Here we look at 17 crystals of space group Amm2 that contain molybdenum. The table shows their mean nearest-neighbour distance and density. We calculated these values with PBEsol, using VASP 6.6.1.

```json
[
  {"crystal": "PtWMo2", "mean nearest-neighbour distance (Å)": 2.770, "density (g/cm³)": 15.6},
  {"crystal": "WMo", "mean nearest-neighbour distance (Å)": 2.719, "density (g/cm³)": 14.9},
  {"crystal": "TaNbW2Mo2", "mean nearest-neighbour distance (Å)": 2.716, "density (g/cm³)": 14.3},
  {"crystal": "PtIrRuMo3", "mean nearest-neighbour distance (Å)": 2.711, "density (g/cm³)": 14.7},
  {"crystal": "AgRu5WMo", "mean nearest-neighbour distance (Å)": 2.667, "density (g/cm³)": 13.1},
  {"crystal": "Zr3Ta3Mo2Si4", "mean nearest-neighbour distance (Å)": 2.612, "density (g/cm³)": 9.5},
  {"crystal": "PdWMoSi3", "mean nearest-neighbour distance (Å)": 2.559, "density (g/cm³)": 9.3},
  {"crystal": "PtWMoSi3", "mean nearest-neighbour distance (Å)": 2.557, "density (g/cm³)": 11.0},
  {"crystal": "Ni5IrWMo", "mean nearest-neighbour distance (Å)": 2.512, "density (g/cm³)": 13.2},
  {"crystal": "CoCu4IrWMo", "mean nearest-neighbour distance (Å)": 2.482, "density (g/cm³)": 12.8},
  {"crystal": "Ta2Co11NiMo2", "mean nearest-neighbour distance (Å)": 2.454, "density (g/cm³)": 11.6},
  {"crystal": "WMo5C6", "mean nearest-neighbour distance (Å)": 2.182, "density (g/cm³)": 10.0},
  {"crystal": "W2MoN3", "mean nearest-neighbour distance (Å)": 2.168, "density (g/cm³)": 13.9},
  {"crystal": "ZrMoH", "mean nearest-neighbour distance (Å)": 2.006, "density (g/cm³)": 8.0},
  {"crystal": "WMoO5", "mean nearest-neighbour distance (Å)": 1.898, "density (g/cm³)": 6.5},
  {"crystal": "WMoO6", "mean nearest-neighbour distance (Å)": 1.796, "density (g/cm³)": 5.6},
  {"crystal": "CrMoO6", "mean nearest-neighbour distance (Å)": 1.687, "density (g/cm³)": 3.7}
]
```

A pattern appears when we sort by mean nearest-neighbour distance. As the mean nearest-neighbour distance becomes larger, the density mostly becomes higher. Some crystals may break the pattern. Here is one exception. The mean nearest-neighbour distance of Zr3Ta3Mo2Si4 is 2.612 Å, and that of W2MoN3 is 2.168 Å. So Zr3Ta3Mo2Si4 has the larger mean nearest-neighbour distance. But the density of Zr3Ta3Mo2Si4 is lower: 9.5 g/cm³, compared with 13.9 g/cm³ for W2MoN3. The same kind of exception appears with PdWMoSi3 and Ta2Co11NiMo2. With 2.559 Å, PdWMoSi3 has the larger mean nearest-neighbour distance of the two, since Ta2Co11NiMo2 has 2.454 Å. Its density, however, is lower. It is 9.3 g/cm³ for PdWMoSi3 and 11.6 g/cm³ for Ta2Co11NiMo2. The mean nearest-neighbour distance is largest for PtWMo2. Its value is 2.770 Å. The mean nearest-neighbour distance is smallest for CrMoO6. Its value is 1.687 Å.